We calculated the formation energy, effective electron mass and volume per atom of 6 crystals that contain lead with BLYP, using SIESTA, and collected the results in the table below.

```
crystal     structure  formation energy (eV/atom)  electron mass (mₑ)  volume per atom (Å³)
SrLa4PbO8        Amm2                      -3.210               1.944                18.771
HfSi3PbO9       P-6c2                      -2.787               1.721                14.450
La2PbO4          Cmcm                      -2.923               0.662                19.142
ScTaPd2Pb2        R3m                      -0.267               0.600                23.169
ZrSnPb2O6        P4mm                      -2.062               0.463                15.395
ZrHfPb2O6        P4mm                      -2.764               0.346                15.326
```

The formation energy and the effective electron mass mostly move in opposite directions here. A crystal with a higher formation energy usually has a smaller effective electron mass. One exception is ScTaPd2Pb2 compared with ZrHfPb2O6: ScTaPd2Pb2 has the higher formation energy of the two (-0.267 eV/atom against -2.764 eV/atom), yet its effective electron mass is larger (0.600 mₑ against 0.346 mₑ). The formation energy barely differs between HfSi3PbO9 (-2.787 eV/atom) and ZrHfPb2O6 (-2.764 eV/atom), yet the effective electron mass is 1.721 mₑ for the first and 0.346 mₑ for the second. Of all the crystals listed, ScTaPd2Pb2 has the highest formation energy at -0.267 eV/atom, while SrLa4PbO8 has the lowest at -3.210 eV/atom. As is usual for BLYP, volumes run slightly large and densities slightly small compared with measurements.